**Computed maximum atomic spin moment and maximum gap near the Fermi level across point defects in crystals that contain lithium**

For each of 11 point defects in crystals that contain lithium, the maximum atomic spin moment and maximum gap near the Fermi level were calculated with SCAN, using VASP, and are entered in the table. These calculations use geometries relaxed earlier with PBE.

```
crystal    crystal structure                                                               defect  max. spin moment of an atom (μB)  max. gap near the Fermi level (eV)
LiMnF3                P6_322                                    Cu interstitial, cell of 31 atoms                              4.64                               1.407
Li2S                    Immm  Bi-doped, +3.6% biaxial strain in the (110) plane, cell of 24 atoms                              0.53                               1.430
LiNbO3                   R3c                                  Li-on-Nb antisite, cell of 40 atoms                              0.82                               1.998
Li2CdGeO4             C222_1                                         Cd vacancy, cell of 31 atoms                              0.50                               2.310
LiIO3                   P6_3                                   Li-on-I antisite, cell of 30 atoms                              0.21                               2.370
Li2TaSbO6                R-3                                         Ta vacancy, cell of 39 atoms                              0.57                               2.462
Li2ZrO3                 C2/c                                           Pb-doped, cell of 36 atoms                              0.33                               2.937
LiYNCl                   R3m                                     H interstitial, cell of 29 atoms                              0.17                               3.167
LiYO2                 P2_1/c                                   Li-on-Y antisite, cell of 32 atoms                              0.38                               4.471
NaLiBrCl                 R3m                                         Li vacancy, cell of 27 atoms                              0.14                               5.293
Na2LiF3                P-3m1                                         Na vacancy, cell of 23 atoms                              0.12                               7.460
```

The maximum atomic spin moment broadly runs against the maximum gap near the Fermi level: a larger maximum gap near the Fermi level usually comes with a smaller maximum atomic spin moment. Against the trend, the Ta vacancy in Li2TaSbO6 has a maximum atomic spin moment of 0.57 μB, larger than the 0.50 μB of the Cd vacancy in Li2CdGeO4, even though its maximum gap near the Fermi level of 2.462 eV is larger than the 2.310 eV of the Cd vacancy in Li2CdGeO4. A further case: maximum gap near the Fermi level is 4.471 eV for the Li-on-Y antisite in LiYO2 and 2.370 eV for the Li-on-I antisite in LiIO3, so the Li-on-Y antisite in LiYO2 has the larger maximum gap near the Fermi level. Even so, the maximum atomic spin moment of the Li-on-Y antisite in LiYO2 (0.38 μB) is larger than that of the Li-on-I antisite in LiIO3 (0.21 μB). The maximum gap near the Fermi level hardly differs between the Cu interstitial in LiMnF3 (1.407 eV) and Bi-doped Li2S (1.430 eV), yet the maximum atomic spin moment does: 4.64 μB against 0.53 μB.